# Density, shear modulus and Debye temperature of crystals of space group Amm2

Here we turn to 10 crystals of space group Amm2, whose density, shear modulus and Debye temperature were calculated with SevenNet-0+D3(BJ). All calculations were made in SevenNet, and the table below sets out the results.

```
crystal,density (g/cm³),shear modulus (GPa),elastic Debye temperature (K)
Rb3KNi2O4,3.63,12.2,218.32
KScSn2O6,5.14,56.4,462.44
Bi4BrCl3O4,7.86,25.1,221.53
RbK3Ni2O4,3.12,13.8,255.58
KLaTi2O6,5.12,69.2,533.99
HfTiPb2O6,9.00,39.1,292.48
KLaSn2O6,6.26,75.7,483.24
ScTaPb2O6,8.81,46.7,319.29
Li8SiGeO8,2.84,48.1,650.18
Sr2ZrTiO6,5.03,45.1,420.02
```

The shear modulus spans a range from 12.2 GPa for Rb3KNi2O4 up to 75.7 GPa for KLaSn2O6. As a broad tendency, the crystals with the higher shear modulus are also those with the higher Debye temperature, but the tendency admits exceptions. Compare KLaSn2O6 with Li8SiGeO8. The shear modulus is 75.7 GPa for KLaSn2O6 and 48.1 GPa for Li8SiGeO8, so that of KLaSn2O6 is higher. Even so, the Debye temperature of KLaSn2O6, 483.24 K, is lower than that of Li8SiGeO8, 650.18 K.